Table of Young's modulus, bulk modulus and volume per atom, crystals of space group R-3m

Below are the Young's modulus, bulk modulus and volume per atom of 12 crystals of space group R-3m, each obtained from an r2SCAN+D3(BJ) calculation in VASP.

| crystal | Young's modulus (GPa) | bulk modulus (GPa) | volume per atom (Å³) |
|---|---|---|---|
| CdSnAs2 | 84.1 | 76 | 22.359 |
| SnSe2 | 46.1 | 31 | 26.272 |
| SnS2 | 56.2 | 36 | 22.976 |
| As3P | 75.7 | 45 | 20.500 |
| BaTl2O2 | 39.2 | 37 | 22.407 |
| GaS | 62.5 | 40 | 21.506 |
| La2GeI2 | 35.4 | 24 | 37.556 |
| SrTl2O2 | 51.1 | 39 | 20.668 |
| Bi2Te2S | 47.3 | 31 | 31.789 |
| Bi2Se2S | 51.8 | 34 | 27.972 |
| Sb2Te3 | 48.7 | 30 | 32.679 |
| SnTe2 | 31.7 | 31 | 31.857 |

A larger volume per atom mostly goes with a lower bulk modulus in this table. CdSnAs2 has a larger volume per atom than SrTl2O2 (22.359 Å³ against 20.668 Å³). Its bulk modulus is nevertheless higher: 76 GPa against 39 GPa.